Crystals of space group Cm that contain antimony: calculated maximum zone-centre phonon frequency without LO shift and volume per atom

The values in the table below are the maximum zone-centre phonon frequency without LO shift and volume per atom of 14 crystals of space group Cm that contain antimony, calculated with PET-OMat-S using UPET 0.3.1.

| crystal | max. phonon at Γ, no LO shift (cm⁻¹) | volume per atom (Å³) |
|---|---|---|
| Tl5BiSb4 | 128.0 | 39.9 |
| Ge2BiSbTe5 | 165.8 | 33.3 |
| GaGe2SbTe5 | 201.0 | 32.8 |
| GePbSb2TeSe4 | 202.4 | 30.3 |
| Y2Sc3InSb6 | 208.5 | 27.8 |
| GaIn7Sb7As | 212.7 | 34.7 |
| Ga4Sb4As3P5 | 317.2 | 25.2 |
| Ga3SbAsP | 328.8 | 24.8 |
| Al8Sb3As5 | 360.4 | 25.9 |
| Al6SbAs5 | 366.9 | 24.6 |
| Al2SbAs2P | 440.8 | 25.9 |
| InB4Sb5 | 549.7 | 21.1 |
| Al3Ga3Sb2N4 | 626.5 | 15.5 |
| Ta2NbSbO10 | 939.7 | 14.2 |

The volume per atom and the maximum zone-centre phonon frequency without LO shift broadly run against each other here, so that a larger volume per atom usually comes with a lower maximum zone-centre phonon frequency without LO shift. Al2SbAs2P and Ga3SbAsP go against the trend. With a volume per atom of 25.9 Å³, Al2SbAs2P lies above Ga3SbAsP at 24.8 Å³, while its maximum zone-centre phonon frequency without LO shift is higher, at 440.8 cm⁻¹ against 328.8 cm⁻¹. The maximum zone-centre phonon frequency without LO shift ranges from 128.0 cm⁻¹ for Tl5BiSb4 up to 939.7 cm⁻¹ for Ta2NbSbO10. The mean maximum zone-centre phonon frequency without LO shift is 189.7 cm⁻¹ for the 3 crystals that contain germanium and 407.2 cm⁻¹ for all the others.

These calculations do not settle whether each of these crystals can be made, and some of them exist only on paper.